Crystals that contain lanthanum compared by longitudinal speed of sound, transverse speed of sound and volume per atom

Here are 11 crystals that contain lanthanum. Their longitudinal speed of sound, transverse speed of sound and volume per atom were calculated with PET-OMat-S in UPET.

```
crystal     structure  longitudinal speed of sound (km/s)  transverse speed of sound (km/s)  volume per atom (Å³)
LaIn        CsCl type                                 3.1                              1.48                 31.08
LaScO3          P-6m2                                 6.1                              2.89                 18.85
KLaSn2S6       P4/mmm                                 4.5                              2.26                 25.49
La2O3           P-4m2                                 5.1                              2.82                 18.88
LaGe2BiO6        R-3m                                 4.4                              2.32                 18.86
La3Zn2Tl        P-3m1                                 3.0                              1.53                 28.48
La3Al2FeO9       Cmmm                                 6.9                              4.15                 11.19
La2ScFeO6          Pm                                 5.3                              2.79                 15.82
NaLaPI         P4/mmm                                 4.0                              2.32                 30.44
LaHfTaO6         P312                                 5.3                              2.71                 14.53
LaNbC2           R-3m                                 6.6                              3.82                 14.80
```

Where the transverse speed of sound is higher, the longitudinal speed of sound is mostly higher as well. Compare La2O3 and LaHfTaO6: the transverse speed of sound of La2O3 is higher (2.82 km/s against 2.71 km/s), while its longitudinal speed of sound is lower (5.1 km/s against 5.3 km/s). The highest transverse speed of sound belongs to La3Al2FeO9 (4.15 km/s) and the lowest to LaIn (1.48 km/s).